**Volume per atom and density across crystals that contain carbon**

For 9 crystals that contain carbon I calculated the volume per atom and density with PBEsol, using VASP, and collected the results in the table below. Unlike the other columns, the mean atomic mass is simply worked out from the formula.

| crystal | volume per atom (Å³) | mean atomic mass (u) | density (g/cm³) |
|---|---|---|---|
| LuAl2CNO (R-3m) | 11.8 | 45.16 | 6.4 |
| TiNbCN (P4/mmm) | 10.2 | 41.70 | 6.8 |
| TaNbCN (P3) | 11.6 | 74.97 | 10.7 |
| NbVC2 (C2/m) | 9.9 | 41.97 | 7.0 |
| AlWPC (P3m1) | 15.0 | 63.45 | 7.0 |
| MgNi2RhC (P4/mmm) | 11.5 | 51.32 | 7.4 |
| ScAl2CNO (R-3m) | 11.1 | 23.49 | 3.5 |
| Ge2Sn3PbC2 (R3m) | 21.6 | 91.58 | 7.0 |
| Ti6CN5 (C2/m) | 9.4 | 30.77 | 5.4 |

As a rough rule, crystals with a higher density here also tend to have a higher mean atomic mass, though not in every case. For MgNi2RhC and Ge2Sn3PbC2, the density is 7.4 g/cm³ and 7.0 g/cm³, and the mean atomic mass is 51.32 u and 91.58 u. Here the crystal with the higher density has the lower mean atomic mass, against the tendency. Why is Ge2Sn3PbC2 less dense than MgNi2RhC when its atoms are heavier? Each atom takes up more space, 21.6 Å³ against 11.5 Å³, and that more than makes up for the extra mass. If you sort by density, TaNbCN comes out on top with 10.7 g/cm³ and ScAl2CNO at the bottom with 3.5 g/cm³.